# Calculated lattice parameter a and formation energy for crystals of space group P4/nmm that contain silicon

This table covers 12 crystals of space group P4/nmm that contain silicon. It shows lattice parameter a and formation energy. These were computed with SevenNet-0, using SevenNet.

| crystal | a (Å) | formation energy (eV/atom) |
|---|---|---|
| MnAlSi | 3.8102 | −0.3759 |
| Mn2Al2SiGe | 3.8792 | −0.3022 |
| CoSiGe | 3.8001 | −0.3287 |
| TiMnCo4Si2 | 4.0484 | −0.5821 |
| PdSi | 3.3828 | −0.4667 |
| Th2SiGeTe2 | 4.2011 | −0.9724 |
| YFeSi | 4.0327 | −0.6764 |
| YTiSi | 4.0373 | −0.7038 |
| YMoSi | 3.9693 | −0.6119 |
| LaCoSi | 4.0113 | −0.7110 |
| NiSiGe | 3.9562 | −0.2940 |
| YMnSi | 3.9158 | −0.6050 |

Th2SiGeTe2 has the largest lattice parameter a, at 4.2011 Å. PdSi has the smallest, at 3.3828 Å. As a rule, a higher formation energy comes with a smaller lattice parameter a. The rule is not strict. Compare NiSiGe with PdSi. NiSiGe has the higher formation energy: −0.2940 eV/atom against −0.4667 eV/atom. Its lattice parameter a is larger, though: 3.9562 Å against 3.3828 Å. These results say nothing about whether each crystal can be made. Some of them exist only on paper.